A table of band gaps for crystals of space group P6_3mc that contain tellurium

For 8 crystals of space group P6_3mc that contain tellurium, band gaps were computed with VASP at the HSE06 level and are collected below. Prior to these calculations, the geometries were relaxed using PBE+D3(BJ). No calculation enters the mean atomic mass, which is fixed by the formula.

| crystal | band gap (eV) | mean atomic mass (u) |
|---|---|---|
| HgPbTeSe | 0.9 | 153.6 |
| ZnPbTe2 | 0.7 | 131.9 |
| WTeSe | 1.1 | 130.1 |
| SnTe2 | 0.0 | 124.6 |
| BiTeCl | 1.7 | 124.0 |
| WTeS | 0.9 | 114.5 |
| MoTeSe | 1.0 | 100.8 |
| MoTeS | 0.8 | 85.2 |

We find the smallest band gap for SnTe2, 0.0 eV, and the largest for BiTeCl, 1.7 eV. In this set, band gap and mean atomic mass appear unrelated.